### Crystals that contain calcium: mean nearest-neighbour distance and density

We calculated mean nearest-neighbour distance and density for 17 crystals that contain calcium with SevenNet-0, using SevenNet, and put the results in the table below.

```
crystal              mean nearest-neighbour distance (Å)  density (g/cm³)
CaI2 (Pnnm)                                       3.1393              3.8
Sr3CaIn2Pd4 (P1)                                  2.9243              6.2
CaCuAuSn2 (Cm)                                    2.7917              7.6
CaLi4CdSi2 (R-3m)                                 2.6933              2.9
CaIrSi3 (I4mm)                                    2.5214              6.0
Ca3Zr3Sn2C2 (P-4m2)                               2.5176              5.2
Ca6SnO8 (Fm-3m)                                   2.2754              3.6
Ca6HfO8 (Fm-3m)                                   2.2672              4.1
CaMgO2 (Fd-3m)                                    2.2503              3.4
SrCaTa2O6 (I-42m)                                 2.1503              7.5
Ca2CuO3 (Immm)                                    2.0644              4.2
BaCaTi2O6 (Amm2)                                  2.0300              4.8
SrCaTi2O6 (I4mm)                                  2.0270              4.3
CaMgSnO4 (I4mm)                                   2.0115              4.3
Ca2WTeO8 (I-4)                                    1.9486              5.3
CaGeSnO5 (C2/c)                                   1.8971              4.8
CaCdH2Cl2O2 (P3m1)                                1.7697              3.2
```

CaI2 has the largest mean nearest-neighbour distance here, 3.1393 Å. At the other end is CaCdH2Cl2O2, with 1.7697 Å. Between density and mean nearest-neighbour distance there's no clear relation in this table. If you only looked at density, you'd call CaCuAuSn2 (7.6 g/cm³) and SrCaTa2O6 (7.5 g/cm³) alike. Their mean nearest-neighbour distance of 2.7917 Å and 2.1503 Å says otherwise.